Band gap and effective hole mass across crystals of space group Amm2

Calculations with r2SCAN+rVV10 in VASP supplied the band gap and effective hole mass for the 8 crystals of space group Amm2 listed here. The crystal structures used here had previously been relaxed with rev-vdW-DF2.

| crystal | band gap (eV) | hole mass (mₑ) |
|---|---|---|
| Ge2SeS | 0.56 | 0.12 |
| SnPbSeS | 0.87 | 0.17 |
| In2IBr | 1.31 | 0.29 |
| In2ICl | 1.17 | 0.31 |
| Cu2ICl | 0.37 | 0.40 |
| KInBrCl | 1.82 | 0.41 |
| NbSn2SbO6 | 1.35 | 0.56 |
| TaSn2SbO6 | 1.37 | 0.61 |

Among these crystals, TaSn2SbO6 has the largest effective hole mass, at 0.61 mₑ, and Ge2SeS the smallest, at 0.12 mₑ. Broadly speaking, effective hole mass and band gap increase together in this table. The tendency does not hold everywhere. For Cu2ICl, the effective hole mass is 0.40 mₑ, above the 0.17 mₑ of SnPbSeS, but the band gap of Cu2ICl, 0.37 eV, is smaller than that of SnPbSeS, 0.87 eV.